Listed below are band gap, electron affinity and ionisation energy of 11 films with (11-20) faces. All values were calculated with r2SCAN+rVV10 using VASP. All calculations use structures relaxed with r2SCAN.

```
crystal         crystal structure                   film  band gap (eV)  electron affinity (eV)  ionisation energy (eV)
AlBSbN(11-20)                P3m1                  5.1 Å          0.281                    4.36                     4.6
Ga2AsN(11-20)                 R3m                  5.4 Å          0.588                    4.57                     5.2
Na2PdC2(11-20)              P-3m1                  8.9 Å          0.816                    2.97                     3.8
Al2CO(11-20)                P-6m2                  5.2 Å          2.133                    2.87                     5.0
Ca3SeS2(11-20)              P-6m2                  6.0 Å          2.146                    2.41                     4.6
GaBN2(11-20)                 P3m1                  8.6 Å          2.421                    2.97                     5.4
MgZnO2(11-20)                P3m1                  6.5 Å          2.683                    3.24                     5.9
MgSiN2(11-20)                R-3m                  8.5 Å          2.875                    1.98                     4.9
Mg2SeS(11-20)                   –  8 Å, S at the surface          3.680                    2.93                     6.6
MgSiO3(11-20)                 R3c                  9.7 Å          4.310                    2.47                     6.8
CsClO3(11-20)                 R3m                  6.3 Å          6.000                    0.61                     6.6
```

The band gap is largest for CsClO3(11-20) and smallest for AlBSbN(11-20). Band gap and ionisation energy tend to rise together in this table. An exception is Ca3SeS2(11-20). Its band gap, 2.146 eV, is larger than that of Ga2AsN(11-20), 0.588 eV, but its ionisation energy, 4.6 eV, is lower than the 5.2 eV of Ga2AsN(11-20).